Volume per atom and transverse speed of sound of elemental crystals from calculation

Calculations with SCAN in VASP 6.6.1 supply the volume per atom and transverse speed of sound of the 16 elemental crystals gathered in the following table.

```
crystal  structure  volume per atom (Å³)  transverse speed of sound (km/s)
Si         diamond                 19.96                             5.469
Si        P6_3/mmc                 19.99                             5.397
Fe             fcc                  9.84                             4.723
Ni             fcc                 10.33                             3.609
Mo             bcc                 15.60                             3.568
Ir             fcc                 13.58                             3.395
Ti             fcc                 17.16                             3.029
W              bcc                 15.67                             2.853
Al             fcc                 16.05                             2.819
Cu             fcc                 11.27                             2.593
Zr             fcc                 23.20                             2.269
Sn         diamond                 35.24                             2.031
Pd             fcc                 14.76                             1.878
Ta             bcc                 17.51                             1.869
Ag             fcc                 16.94                             1.737
Fe             bcc                 11.49                             1.720
```

Within this set, knowing the volume per atom gives no clear indication of the transverse speed of sound.